Calculated transverse speed of sound, Young's modulus, effective hole mass and effective electron mass of crystals that contain selenium

Here is what I got for 11 crystals that contain selenium. The table lists their transverse speed of sound, Young's modulus, effective hole mass and effective electron mass, all calculated with PBE in CP2K 2026.2.

```json
[
  {"crystal": "CaY2Se4", "structure": "spinel", "transverse speed of sound (km/s)": 1.677, "Young's modulus (GPa)": 32, "hole mass (mₑ)": 0.682, "electron mass (mₑ)": 0.49},
  {"crystal": "Y2Te2Se", "structure": "P-6m2", "transverse speed of sound (km/s)": 1.684, "Young's modulus (GPa)": 36, "hole mass (mₑ)": 0.221, "electron mass (mₑ)": 0.93},
  {"crystal": "CdSe", "structure": "wurtzite", "transverse speed of sound (km/s)": 1.669, "Young's modulus (GPa)": 40, "hole mass (mₑ)": 0.171, "electron mass (mₑ)": 0.05},
  {"crystal": "CdSe", "structure": "zinc blende", "transverse speed of sound (km/s)": 1.684, "Young's modulus (GPa)": 41, "hole mass (mₑ)": 0.136, "electron mass (mₑ)": 0.05},
  {"crystal": "Li2AlInSe4", "structure": "I-4", "transverse speed of sound (km/s)": 2.049, "Young's modulus (GPa)": 42, "hole mass (mₑ)": 0.554, "electron mass (mₑ)": 0.26},
  {"crystal": "GaInCdSe4", "structure": "I-4", "transverse speed of sound (km/s)": 1.827, "Young's modulus (GPa)": 43, "hole mass (mₑ)": 0.304, "electron mass (mₑ)": 0.12},
  {"crystal": "Mg4TeSe2S", "structure": "I-42m", "transverse speed of sound (km/s)": 2.296, "Young's modulus (GPa)": 43, "hole mass (mₑ)": 0.553, "electron mass (mₑ)": 0.18},
  {"crystal": "LiGaSe2", "structure": "I-42d", "transverse speed of sound (km/s)": 2.111, "Young's modulus (GPa)": 46, "hole mass (mₑ)": 0.429, "electron mass (mₑ)": 0.24},
  {"crystal": "Sr4TeSe3", "structure": "Pm-3m", "transverse speed of sound (km/s)": 2.421, "Young's modulus (GPa)": 64, "hole mass (mₑ)": 0.373, "electron mass (mₑ)": 0.36},
  {"crystal": "Zn4TeSeS2", "structure": "Pm", "transverse speed of sound (km/s)": 2.397, "Young's modulus (GPa)": 70, "hole mass (mₑ)": 0.300, "electron mass (mₑ)": 0.12},
  {"crystal": "Pb6SeS5", "structure": "C2/m", "transverse speed of sound (km/s)": 2.039, "Young's modulus (GPa)": 76, "hole mass (mₑ)": 0.129, "electron mass (mₑ)": 0.15}
]
```

- The transverse speed of sound and the Young's modulus follow each other fairly well: a higher transverse speed of sound mostly means a higher Young's modulus, with some exceptions.
- It doesn't hold for every pair. For Mg4TeSe2S I get a transverse speed of sound of 2.296 km/s and a Young's modulus of 43 GPa, for Pb6SeS5 a transverse speed of sound of 2.039 km/s and a Young's modulus of 76 GPa, so Mg4TeSe2S has the higher transverse speed of sound but its Young's modulus is lower.
- The Young's modulus ranges from 32 GPa for CaY2Se4 up to 76 GPa for Pb6SeS5.
- With a transverse speed of sound of 2.049 km/s for Li2AlInSe4 and 2.039 km/s for Pb6SeS5, the two are close, yet the Young's modulus comes out at 42 GPa and 76 GPa.